### On the mean nearest-neighbour distance, formation energy and transverse speed of sound of crystals of space group P-4m2 that contain nitrogen

Calculations with VASP 6.6.1 at the PBEsol level furnish the mean nearest-neighbour distance, formation energy and transverse speed of sound of the 17 crystals of space group P-4m2 that contain nitrogen collected in the following table.

| crystal | mean nearest-neighbour distance (Å) | formation energy (eV/atom) | transverse speed of sound (km/s) |
|---|---|---|---|
| B2PN | 1.73 | −0.3813 | 8.2 |
| Al2PN | 2.06 | −0.7606 | 4.6 |
| InBN2 | 1.78 | −0.1121 | 4.2 |
| InAlN2 | 1.98 | −0.7049 | 3.8 |
| GaInN2 | 2.01 | −0.2736 | 3.3 |
| LiAgGeN2 | 2.02 | 0.1062 | 3.1 |
| HfMoN2F2 | 2.14 | −1.6133 | 3.1 |
| GaIn3N4 | 2.09 | −0.1355 | 3.0 |
| Ga2AsN | 2.13 | −0.1467 | 2.9 |
| Y2AlInN4 | 2.11 | −1.0497 | 2.9 |
| LiAgSnN2 | 2.16 | 0.2339 | 2.5 |
| In2PN | 2.29 | 0.0322 | 2.5 |
| Ni2NCl | 1.96 | 0.0362 | 2.2 |
| LiAgPbN2 | 2.25 | 0.5705 | 2.1 |
| Pd2NCl | 2.11 | 0.1482 | 1.8 |
| Co2BrN | 1.96 | 0.1270 | 1.8 |
| In4Sb3N | 2.61 | 0.1540 | 1.6 |

There is a general tendency for the transverse speed of sound to be lower in those crystals whose formation energy is higher. The tendency does not hold for InBN2 and Y2AlInN4. Although the formation energy of InBN2 is higher (−0.1121 eV/atom as against −1.0497 eV/atom), its transverse speed of sound of 4.2 km/s is higher than the 2.9 km/s of Y2AlInN4. At 8.2 km/s, the transverse speed of sound of B2PN is the highest in the table, whereas that of In4Sb3N, at 1.6 km/s, is the lowest. A steady fall in transverse speed of sound is seen in the series LiAgGeN2 3.1 km/s, LiAgSnN2 2.5 km/s, LiAgPbN2 2.1 km/s, where only one element changes, moving down its group. For the other crystals the mean transverse speed of sound is 2.7 km/s, while for the 3 that contain phosphorus it is 5.1 km/s.